## Results for crystals that contain potassium: mean nearest-neighbour distance, band gap and formation energy

The table gives mean nearest-neighbour distance, band gap and formation energy for 13 crystals that contain potassium, calculated with PBE in VASP.

```
crystal             structure  mean nearest-neighbour distance (Å)  band gap (eV)  formation energy (eV/atom)
KInRh            half-Heusler                               2.9589           0.00                       0.355
KYTeS                     R3m                               2.9957           1.30                      -1.624
K2Hg3Ge2Se8                C2                               2.5551           1.02                      -0.508
KAs4ClO6               P6/mmm                               2.0950           3.05                      -1.350
KCaCl3       cubic perovskite                               2.9236           4.75                      -2.230
KAuSeO6                  P312                               1.9623           1.46                      -0.595
CsKINO8                 I-4m2                               1.8180           0.00                      -0.452
KAgO                   I4/mmm                               2.2923           1.48                      -0.829
KCO2                     Pbam                               1.6661           2.75                      -1.603
KLuTaAlO6                P4mm                               2.0660           1.89                      -2.842
K4Sb3                    Cmcm                               3.3030           0.00                      -0.428
KTi2BiSe6              P4/mmm                               2.6941           0.00                      -0.710
K2Na2Pb2P3N              Fmm2                               2.6316           0.00                       0.090
```

Crystals with a larger band gap mostly have a lower formation energy. One exception: K2Hg3Ge2Se8 has a larger band gap than KTi2BiSe6, 1.02 eV against 0.00 eV, but a higher formation energy, -0.508 eV/atom against -0.710 eV/atom. The lowest formation energy is that of KLuTaAlO6, -2.842 eV/atom. The highest is that of KInRh, 0.355 eV/atom. Calculations with PBE usually give band gaps below the measured ones.